Each row gives one of 8 crystals that contain indium. The columns hold the Poisson's ratio, bulk modulus and density, as calculated with r2SCAN in the unnamed plane-wave code.

<table>
<tr><th>crystal</th><th>Poisson's ratio</th><th>bulk modulus (GPa)</th><th>density (g/cm³)</th></tr>
<tr><td>In2Cu2Se3S (C2)</td><td>0.3310</td><td>64.09</td><td>5.5</td></tr>
<tr><td>Al3In3SbAs4P (Cm)</td><td>0.2723</td><td>64.76</td><td>4.7</td></tr>
<tr><td>YInCu2 (Heusler)</td><td>0.3069</td><td>94.05</td><td>7.7</td></tr>
<tr><td>Sc2InCuO4 (P-6m2)</td><td>0.3147</td><td>138.35</td><td>5.1</td></tr>
<tr><td>AlIn3N4 (Pm)</td><td>0.3064</td><td>154.19</td><td>6.3</td></tr>
<tr><td>Al2InN3 (Cmc2_1)</td><td>0.2651</td><td>186.09</td><td>4.9</td></tr>
<tr><td>ScIn3N4 (Pm-3m)</td><td>0.2506</td><td>191.73</td><td>7.5</td></tr>
<tr><td>Sc3Ga2InN6 (Cm)</td><td>0.2684</td><td>210.43</td><td>6.0</td></tr>
</table>

The Poisson's ratio is highest for In2Cu2Se3S, with 0.3310. It is lowest for ScIn3N4, with 0.2506. A higher Poisson's ratio usually goes with a lower bulk modulus here. This is a tendency, not a strict rule. Compare Sc2InCuO4 with Al3In3SbAs4P. The Poisson's ratio of Sc2InCuO4 is higher, at 0.3147 versus 0.2723. Its bulk modulus, at 138.35 GPa versus 64.76 GPa, is higher all the same. The mean Poisson's ratio is 0.3175 for the 3 crystals that contain copper. It is 0.2726 for the remaining ones. A similar Poisson's ratio does not mean a similar bulk modulus. YInCu2 has 0.3069 and 94.05 GPa, while AlIn3N4 has 0.3064 and 154.19 GPa.